# Crystals that contain thorium: density and density of states near the Fermi level

For each of 17 crystals that contain thorium the table gives density and density of states near the Fermi level from LDA calculations run in VASP 6.6.1.

```
crystal	structure	density (g/cm³)	DOS within 0.2 eV of the Fermi level (states/eV per atom)
ThPt2	cubic Laves	18.084	0.84
ThIr	Cmcm	15.666	0.59
ThOs2Ge2	I4/mmm	14.112	0.55
ThRu2	cubic Laves	13.522	1.18
ThNi2	cubic Laves	12.671	0.93
ThN	rock salt	12.269	0.46
ThPd2H2	P6/mmm	11.444	0.43
ThCo2H2	P6/mmm	11.058	0.67
ThNi2H2	P6/mmm	10.815	0.50
Th2BiIO2	P4mm	10.679	0.09
ThSe	rock salt	10.305	0.71
ThTe	rock salt	9.938	0.84
ThS	rock salt	9.787	0.64
ThAl	Cmcm	8.466	1.00
ThSi2	I4_1/amd	8.061	0.71
ThSi	P6_3/mmc	6.723	0.45
ThSi2	fluorite	6.376	0.75
```

A plot of density against density of states near the Fermi level for these crystals would show scatter rather than a trend. Of all entries, ThPt2 reaches the highest density, 18.084 g/cm³, while ThSi2 (fluorite) has the lowest density, 6.376 g/cm³. In the series ThS 9.787 g/cm³, ThSe 10.305 g/cm³, ThTe 9.938 g/cm³, where one element moves down its group, the density does not change in one direction only.